Listed here are 6 crystals that contain germanium with their formation energy and c-axis lattice thermal conductivity at 300 K. These are calculated values, obtained with r2SCAN in VASP 6.6.1, not measurements. The mean atomic mass listed here follows from the formula alone and is not an output of the calculations.

| crystal | structure | mean atomic mass (u) | formation energy (eV/atom) | c-axis lattice thermal conductivity at 300 K (W/(m K)) |
|---|---|---|---|---|
| Si9Ge | I-4 | 33 | 0.003 | 56.55 |
| Si5Ge | P3m1 | 36 | 0.007 | 54.81 |
| Si7Ge | R3m | 34 | 0.005 | 49.81 |
| Si7Ge | R3 | 34 | 0.201 | 23.00 |
| ZrGeO4 | I4_1/a | 38 | -2.848 | 9.58 |
| GeTe | R3m | 100 | -0.033 | 1.91 |

Of the crystals listed, Si9Ge has the highest c-axis lattice thermal conductivity at 300 K, at 56.55 W/(m K), and GeTe has the lowest c-axis lattice thermal conductivity at 300 K, at 1.91 W/(m K). Broadly, the c-axis lattice thermal conductivity at 300 K moves against the mean atomic mass: a higher mean atomic mass mostly goes with a lower c-axis lattice thermal conductivity at 300 K. One exception is Si5Ge. Its mean atomic mass is higher than that of Si7Ge (R3) (36 u against 34 u), yet its c-axis lattice thermal conductivity at 300 K is higher (54.81 W/(m K) against 23.00 W/(m K)).